This page gives calculated minimum direct gap and electron affinity for 6 films with (110) faces that contain tellurium. The calculations were done in VASP 6.6.1 at the HSEsol level. We relaxed the structures with PBEsol first and then ran the calculations on them.

| crystal | crystal structure | film | minimum direct gap (eV) | electron affinity (eV) |
|---|---|---|---|---|
| BaTe(110) | rock salt | 9.8 Å | 2.423 | 2.37 |
| Zn5Te2S3(110) | – | 10 Å, Te at the surface | 2.175 | 3.16 |
| SrTe(110) | rock salt | 7.0 Å | 1.656 | 2.61 |
| HgTe(110) | zinc blende | 6.9 Å | 1.377 | 3.97 |
| InTe(110) | C2/m | 8.3 Å | 1.317 | 4.73 |
| Hg2TeSe(110) | Pmc2_1 | 7.8 Å | 1.220 | 4.37 |

The electron affinity ranges from 2.37 eV for BaTe(110) up to 4.73 eV for InTe(110). On the whole, the electron affinity and the minimum direct gap move in opposite directions: a larger electron affinity tends to come with a smaller minimum direct gap. The trend breaks for Zn5Te2S3(110) and SrTe(110). Zn5Te2S3(110) has an electron affinity of 3.16 eV and SrTe(110) one of 2.61 eV, yet the minimum direct gap is 2.175 eV for Zn5Te2S3(110) and 1.656 eV for SrTe(110), so larger for Zn5Te2S3(110).